Using GPAW 26.7.0 and LDA, the density, density of states near the Fermi level and volume per atom were calculated for 8 crystals of space group P4/nmm, as listed in the table below. Measured volumes are usually a bit larger than those from LDA, so densities from LDA are usually a bit too high.

```
crystal,density (g/cm³),DOS within 0.2 eV of the Fermi level (states/eV per atom),volume per atom (Å³)
YCuAs2,7.13,0.250,17.610
CaZnBeGe2,5.28,0.178,16.333
TaMo,14.39,0.583,15.971
CuSn,8.49,0.403,17.829
MgAu,10.51,0.336,17.482
Ta2Cu3,13.54,0.723,13.553
AgMo,10.78,0.745,15.695
CuW,15.22,0.538,13.492
```

In general, where the density of states near the Fermi level is higher, the density is higher too, with some exceptions. AgMo does not fit this tendency. Its density of states near the Fermi level is higher than that of CuW (0.745 states/eV per atom against 0.538 states/eV per atom), yet its density is lower (10.78 g/cm³ against 15.22 g/cm³). AgMo has the highest density of states near the Fermi level in the table, at 0.745 states/eV per atom, and CaZnBeGe2 the lowest, at 0.178 states/eV per atom.